## Effective electron mass and lattice parameter b computed for a set of crystals of space group Pbcn that contain oxygen

What follows are 6 crystals of space group Pbcn that contain oxygen with their effective electron mass and lattice parameter b. Every value comes from our own PBEsol calculations in VASP.

```
crystal  electron mass (mₑ)  b (Å)
Sc2O3                 1.361  5.314
Al2O3                 0.362  4.813
GeO2                  0.217  5.346
Ga2O3                 0.209  5.018
SnO2                  0.171  5.757
In2O3                 0.137  5.528
```

No crystal in the table has an effective electron mass above that of Sc2O3 (1.361 mₑ) or below that of In2O3 (0.137 mₑ). Crystals with a larger effective electron mass tend to have a smaller lattice parameter b, though this is a tendency and not a strict rule. For Sc2O3 and Al2O3 the rule breaks down. The effective electron mass is 1.361 mₑ for Sc2O3 and 0.362 mₑ for Al2O3, while the lattice parameter b is 5.314 Å for Sc2O3 and 4.813 Å for Al2O3, so the lattice parameter b of Sc2O3 is larger.